Here are 14 crystals of three elements. We calculated their volume per atom, band gap and density with PBEsol+D3(BJ), using VASP. The mean atomic mass is here for reference. It's fixed by the formula, not computed.

```
crystal,structure,mean atomic mass (u),volume per atom (Å³),band gap (eV),density (g/cm³)
CsSnI3,cubic perovskite,126.46,43.6,0.000,4.8
Cd5TeSe4,I-4m2,100.55,28.4,0.430,5.9
Sr3SbAs,Pm-3m,91.91,36.7,0.209,4.2
CdGeAs2,I-42d,83.72,24.4,0.000,5.7
Ga3BiP2,P3m1,80.02,22.8,0.000,5.8
ZnGeAs2,I-42d,71.96,21.8,0.310,5.5
LaInN2,P4/mmm,70.44,15.3,0.000,7.6
CsCdF3,cubic perovskite,60.46,17.5,3.225,5.7
SrSnO3,Pnma,50.87,13.1,2.135,6.5
InBP2,P-4m2,46.89,17.1,0.000,4.6
Al4As3P,Pmm2,45.46,21.7,1.142,3.5
LiBeAs,P4/nmm,30.29,13.4,0.906,3.8
NaHS,R3m,18.69,15.5,3.253,2.0
NaAlH4,I4_1/a,9.00,10.3,4.268,1.5
```

Now compare the band gap with the mean atomic mass. A larger band gap mostly comes with a lower mean atomic mass. The trend isn't perfect. Compare Cd5TeSe4 with LaInN2. Band gap: 0.430 eV and 0.000 eV. Mean atomic mass: 100.55 u and 70.44 u. So Cd5TeSe4 has the larger band gap, but its mean atomic mass is higher. Same thing with ZnGeAs2 and InBP2. Look at band gap first. ZnGeAs2 is at 0.310 eV and InBP2 is at 0.000 eV, so ZnGeAs2 has the larger band gap. Now mean atomic mass. ZnGeAs2 is at 71.96 u and InBP2 is at 46.89 u. So the mean atomic mass of ZnGeAs2 is higher.